For this exercise we take 15 crystals that contain arsenic and tabulate their density of states near the Fermi level and maximum atomic spin moment, values that were calculated with r2SCAN using VASP 6.6.1. The calculations were done on structures relaxed beforehand with a separate method, PBE. The mean atomic mass in the table is not a result of the calculations but follows directly from the formula.

| crystal | structure | mean atomic mass (u) | DOS within 0.2 eV of the Fermi level (states/eV per atom) | max. spin moment of an atom (μB) |
|---|---|---|---|---|
| BaMnCoAs2 | I-4m2 | 80 | 0.557 | 3.6 |
| Mn2As | P4/nmm | 62 | 0.682 | 3.6 |
| BaMnIrAs2 | I-4m2 | 107 | 0.584 | 3.5 |
| VMnAs2 | P-3m1 | 64 | 0.550 | 3.4 |
| MnNiAs2 | P-3m1 | 66 | 0.541 | 3.1 |
| CrAs | NiAs type | 63 | 0.493 | 3.1 |
| MnCoSb2As2 | Pm | 85 | 0.355 | 2.9 |
| Fe2As | P4/nmm | 62 | 0.671 | 2.9 |
| FeBiAsS | P4/nmm | 93 | 0.412 | 2.6 |
| LiFeAs | P4/nmm | 46 | 0.485 | 2.3 |
| CrFeBAs | Pmn2_1 | 48 | 0.534 | 2.2 |
| TiFeAs | P-62m | 60 | 0.476 | 1.9 |
| KMoAsCl2 | P-6m2 | 56 | 0.185 | 1.6 |
| HfVAsP | Imm2 | 84 | 0.333 | 1.0 |
| CaCo2As2 | I4/mmm | 62 | 0.467 | 0.9 |

For the 6 crystals that contain manganese, the maximum atomic spin moment averages 3.4 μB, whereas the remaining crystals have a mean of 2.1 μB. There is a general tendency for the density of states near the Fermi level to be higher in crystals whose maximum atomic spin moment is larger, even if not every pair follows it. A case that runs against it is MnCoSb2As2, whose maximum atomic spin moment of 2.9 μB exceeds the 2.2 μB of CrFeBAs, while its density of states near the Fermi level of 0.355 states/eV per atom is lower than the value for CrFeBAs, 0.534 states/eV per atom.